Calculated density, mean nearest-neighbour distance and Fermi velocity for crystals that contain lanthanum

Calculations with PBEsol in VASP gave the density, mean nearest-neighbour distance and Fermi velocity listed here. The table holds 6 crystals that contain lanthanum. The mean atomic mass is not a calculated result. It follows from the formula.

```
crystal           density (g/cm³)  mean nearest-neighbour distance (Å)  mean atomic mass (u)  mean Fermi velocity (×10⁵ m/s)
LaZn2Re (P4/mmm)             10.4                               2.6387                   114                             3.2
LaPd2 (P6/mmm)                9.0                               2.7901                   117                             4.2
LaMnCu2 (P4/mmm)              7.8                               2.6860                    80                             4.2
LaZrN2 (R-3m)                 7.5                               2.3589                    65                             7.4
LaNbC2 (P4/mmm)               7.3                               2.4301                    64                             4.5
LaYCF (R3m)                   6.2                               2.4916                    65                             4.9
```

LaPd2 has the largest mean nearest-neighbour distance, at 2.7901 Å. LaZrN2 has the smallest, at 2.3589 Å. As a rule, a larger mean nearest-neighbour distance comes with a higher mean atomic mass. The rule is not strict. Compare LaMnCu2 with LaZn2Re. LaMnCu2 has the larger mean nearest-neighbour distance: 2.6860 Å against 2.6387 Å. Its mean atomic mass is lower, though: 80 u against 114 u.